This table gives calculated minimum direct gaps for 10 crystals of space group Cm. The method is PW91, and the program is GPAW 26.7.0. The geometries are those obtained by relaxing each crystal with PBE. The mean atomic mass is not a calculated result. It follows directly from the formula.

| crystal | minimum direct gap (eV) | mean atomic mass (u) |
|---|---|---|
| B6PN5 | 2.13 | 13.8 |
| AlGaO3 | 3.14 | 28.9 |
| ScAlGa2N4 | 2.62 | 33.4 |
| YGa4InN6 | 1.43 | 47.2 |
| VGaSb4O10 | 2.17 | 48.0 |
| AlGa2SbAs2 | 0.30 | 73.0 |
| ZnCd3Se4 | 0.58 | 89.8 |
| Cd5Te3Se2 | 0.36 | 110.3 |
| Zn2CdHgTe4 | 0.32 | 119.3 |
| Ge2Bi2Te5 | 0.36 | 133.5 |

The minimum direct gap ranges from 0.30 eV for AlGa2SbAs2 to 3.14 eV for AlGaO3. In general, the minimum direct gap is smaller where the mean atomic mass is higher, though not in every case.

Ge2Bi2Te5 and AlGa2SbAs2 go against the tendency. With 133.5 u against 73.0 u, the mean atomic mass of Ge2Bi2Te5 is higher, while its minimum direct gap, 0.36 eV, is larger than that of AlGa2SbAs2, 0.30 eV. For the minimum direct gap, the mean is 0.35 eV over the 3 crystals that contain tellurium and 1.77 eV over all others.